## Results for crystals of space group I-42m that contain selenium: lattice parameters a

This table collects calculated lattice parameters a for 13 crystals of space group I-42m that contain selenium, obtained with SevenNet-l3i5 in SevenNet 0.13.0. The column for mean atomic mass is derived from the formula alone.

| crystal | mean atomic mass (u) | a (Å) |
|---|---|---|
| ZrHf3Se8 | 104.9 | 6.55 |
| MgZnHg2Se4 | 100.8 | 6.05 |
| HfSn3Se8 | 97.2 | 6.53 |
| Cu2HgSnSe4 | 95.3 | 5.93 |
| BaAg2GeSe4 | 92.7 | 7.19 |
| Zr3HfSe8 | 90.3 | 6.58 |
| CdCu2SnSe4 | 84.3 | 5.91 |
| GaInCu2Se4 | 78.4 | 5.79 |
| Cu2ZnSnSe4 | 78.4 | 5.76 |
| FeCu2SnSe4 | 77.2 | 5.79 |
| FeCu2GeSe4 | 71.4 | 5.65 |
| NaMn2InSe4 | 70.4 | 6.22 |
| TiFeCu2Se4 | 68.3 | 5.61 |

In this table, lattice parameter a and mean atomic mass tend to rise together. Compare Zr3HfSe8 and MgZnHg2Se4: the lattice parameter a is 6.58 Å for Zr3HfSe8 and 6.05 Å for MgZnHg2Se4, yet the mean atomic mass of Zr3HfSe8, 90.3 u, is lower than that of MgZnHg2Se4, 100.8 u. Averaged over the 7 crystals that contain copper, the lattice parameter a is 5.78 Å, compared with 6.52 Å for the rest.